Results for crystals that contain nitrogen: volume per atom and minimum direct gap

We calculated the volume per atom and minimum direct gap of 7 crystals that contain nitrogen with SCAN, using VASP, and collect the values below.

| crystal | volume per atom (Å³) | minimum direct gap (eV) |
|---|---|---|
| BeSiN2 (I-42d) | 8.293 | 4.21 |
| Al3BN4 (Cm) | 9.244 | 4.53 |
| Si3N4 (P6_3/m) | 10.347 | 5.19 |
| InAlN2 (R3m) | 12.867 | 1.21 |
| Hf3N4 (Fd-3m) | 12.938 | 1.39 |
| GaSbN2 (P3m1) | 16.284 | 0.71 |
| Al6As3P2N (P3m1) | 19.754 | 0.54 |

In most pairs of crystals, the one with the larger minimum direct gap has the smaller volume per atom. Compare Si3N4 and BeSiN2: the minimum direct gap is 5.19 eV for Si3N4 and 4.21 eV for BeSiN2, while the volume per atom is 10.347 Å³ and 8.293 Å³. Against the tendency, the volume per atom of Si3N4 is larger.